In the following table, 11 crystals that contain zirconium are compared by their densities of states near the Fermi level, as calculated with PBE in VASP 6.6.1. The geometries come from an earlier relaxation with PBEsol. The mean atomic mass is not a calculated result but follows directly from the chemical formula.

| crystal | mean atomic mass (u) | DOS within 0.2 eV of the Fermi level (states/eV per atom) |
|---|---|---|
| ZrZn2 (cubic Laves) | 74.0 | 1.231 |
| ZrNb3C4 (R-3m) | 52.2 | 0.326 |
| ZrHf2C3 (P-3m1) | 80.7 | 0.142 |
| ZrHf2C3 (Immm) | 80.7 | 0.143 |
| ZrNbMo2N4 (P2/m) | 54.0 | 0.322 |
| ZrZnSeO2 (P4/mmm) | 53.5 | 0.277 |
| Zr4C3N (Pm-3m) | 51.9 | 0.196 |
| ZrNbGe2O6 (Pmm2) | 42.5 | 0.220 |
| ZrTaCu (I4mm) | 111.9 | 0.943 |
| ZrNbSi2 (Pmmm) | 60.1 | 0.568 |
| ZrCdSeO2 (P4/mmm) | 62.9 | 0.226 |

Among these crystals, ZrZn2 shows the highest density of states near the Fermi level (1.231 states/eV per atom), while ZrHf2C3 (P-3m1) shows the lowest (0.142 states/eV per atom). Within this set, the density of states near the Fermi level does not follow the mean atomic mass in any recognizable way.